The table lists the Debye temperature and volume per atom of 10 crystals of two elements, calculated with BEEF-vdW in VASP.

| crystal | structure | elastic Debye temperature (K) | volume per atom (Å³) |
|---|---|---|---|
| SnO2 | I-42d | 143.9 | 22.672 |
| In2Rh | P4/mmm | 252.6 | 22.288 |
| In2Co | P4/mmm | 283.0 | 20.241 |
| Hf3Pd5 | P4/mmm | 260.8 | 17.701 |
| PtS | rock salt | 223.9 | 16.410 |
| Ti3Cu | Pm-3n | 404.6 | 15.673 |
| FeSn | CsCl type | 285.1 | 15.443 |
| SiO2 | I-42d | 496.0 | 15.105 |
| AlFe | CsCl type | 596.8 | 11.905 |
| TiNi3 | Cu3Au type | 497.5 | 11.890 |

The Debye temperature is highest for AlFe and lowest for SnO2, at 596.8 K and 143.9 K respectively. Crystals with a higher Debye temperature tend to have a smaller volume per atom. A deviation: In2Co has Debye temperature 283.0 K and volume per atom 20.241 Å³, while PtS has Debye temperature 223.9 K and volume per atom 16.410 Å³. Although the Debye temperature of In2Co is higher, its volume per atom is larger.